Table of substitution energy and distance to the site's neighbours for zinc-doped crystals that contain phosphorus

Listed below are the calculated substitution energy and distance to the site's neighbours of 14 zinc-doped crystals that contain phosphorus. The calculations were done with PET-OMat-S in UPET.

```
crystal        crystal structure                      defect  substitution energy (eV)  mean distance to neighbours (Å)
Li2AuP                  P6_3/mmc  Zn-doped, cell of 32 atoms                      1.38                             2.73
Al5GaAs3P3                  P3m1  Zn-doped, cell of 48 atoms                      1.00                             2.42
Al4As3P                    P-43m  Zn-doped, cell of 32 atoms                      0.95                             2.46
AlGa2As2P                  I-4m2  Zn-doped, cell of 30 atoms                      0.79                             2.46
Al2In3As4P                   R3m  Zn-doped, cell of 30 atoms                      0.79                             2.52
Al3In3SbAs3P2               P31m  Zn-doped, cell of 36 atoms                      0.57                             2.53
AlGa2PN2                      Cm  Zn-doped, cell of 24 atoms                      0.49                             2.18
Ga5InAs4P2                  P3m1  Zn-doped, cell of 36 atoms                      0.42                             2.47
Al2Ga2As3P                    Pm  Zn-doped, cell of 32 atoms                      0.35                             2.46
AlB2P3                      P3m1  Zn-doped, cell of 24 atoms                      0.35                             2.27
SnP                    rock salt  Zn-doped, cell of 32 atoms                      0.31                             2.74
In2AsP                      P3m1  Zn-doped, cell of 36 atoms                      0.28                             2.48
AlInAsP                      R3m  Zn-doped, cell of 28 atoms                      0.03                             2.43
CuPSe                       Pnma  Zn-doped, cell of 24 atoms                     -0.28                             2.46
```

At the two ends of the range in distance to the site's neighbours are Zn-doped SnP, with 2.74 Å, and Zn-doped AlGa2PN2, with 2.18 Å. The distance to the site's neighbours does not follow the substitution energy in any obvious way here. If the table is split into the 9 crystals that contain aluminium and the others, the mean distance to the site's neighbours is 2.41 Å for the first group and 2.58 Å for the second. All defects are treated as neutral. Their energies are given for atoms exchanged with the pure elements.